# Computed elastic constant C11, mean nearest-neighbour distance and elastic constant C12 for a set of crystals that contain silver

Here we look at 15 crystals that contain silver. Their elastic constant C11, mean nearest-neighbour distance and elastic constant C12, as listed below, are results of calculations with EAM, performed in LAMMPS 22 Jul 2025.

| crystal | structure | C11 (GPa) | mean nearest-neighbour distance (Å) | C12 (GPa) |
|---|---|---|---|---|
| TiAg3 | Cu3Au type | 129.25 | 2.9028 | 99.4 |
| AlCoAg | half-Heusler | 93.22 | 2.5741 | 99.2 |
| NiCu4Ag2Pt | P4/mmm | 194.65 | 2.6010 | 27.1 |
| NiCu2Ag | P-3m1 | 147.60 | 2.5610 | 101.0 |
| CoAg | P-3m1 | 211.05 | 2.5849 | 120.9 |
| Ag6Au7 | R-3m | 168.96 | 2.7444 | 110.1 |
| NiAg | P4/mmm | 188.42 | 2.7306 | 80.0 |
| AlCuAg | half-Heusler | 118.94 | 2.5722 | 86.0 |
| FeAg | P4/mmm | 212.18 | 2.7616 | 77.6 |
| CoCu2Ag | P-6m2 | 165.79 | 2.5664 | 112.1 |
| Ta2Al5Ag | P4/mmm | 115.17 | 2.7564 | 164.0 |
| Fe2Ag3Pd3 | P4mm | 184.47 | 2.7199 | 126.0 |
| Ti2Cu2Ag | R3m | 164.26 | 2.7311 | 79.5 |
| CoAg2 | I4/mmm | 208.02 | 2.7050 | 73.2 |
| Ag5Pd3 | I4/mmm | 201.29 | 2.8194 | 80.6 |

If we compare mean nearest-neighbour distance and elastic constant C11, no consistent pattern emerges in this set.